Computed distance to the site's neighbours and change in volume per atom across point defects in crystals that contain tantalum

All 10 point defects in crystals that contain tantalum in the table were run with r2SCAN in VASP 6.6.1, and the columns give distance to the site's neighbours and change in volume per atom.

```
crystal     crystal structure                      defect  mean distance to neighbours (Å)  change in volume (%)
YTaO4                    C2/c  Zr-doped, cell of 24 atoms                            2.247                −2.506
TaNbO5                   P2/m                       5% As                            2.653                −0.668
Ta2NbRu3               P4/mmm  Sn-doped, cell of 24 atoms                            2.961                −0.458
Ti2TaSi3C6               P3m1                     4.17% N                            1.983                −0.369
TiTa2Co9               P4/mmm                    11.1% Ni                            2.518                 0.220
TaCo6W                 P4/mmm  Nb-doped, cell of 32 atoms                            2.541                 0.410
TaNbC2                  P-3m1   B-doped, cell of 32 atoms                            2.206                 0.579
TaNb2P3                  Fdd2                    16.7% Zr                            2.594                 1.021
TiTaNbAl9                Fmm2                    11.1% In                            2.869                 3.479
TaSi5C6                  P3m1                     16.7% P                            2.408                14.169
```

There's no obvious connection between change in volume per atom and distance to the site's neighbours in these numbers. Splitting the table, the 3 crystals that contain carbon average 2.199 Å in distance to the site's neighbours, and the others 2.626 Å.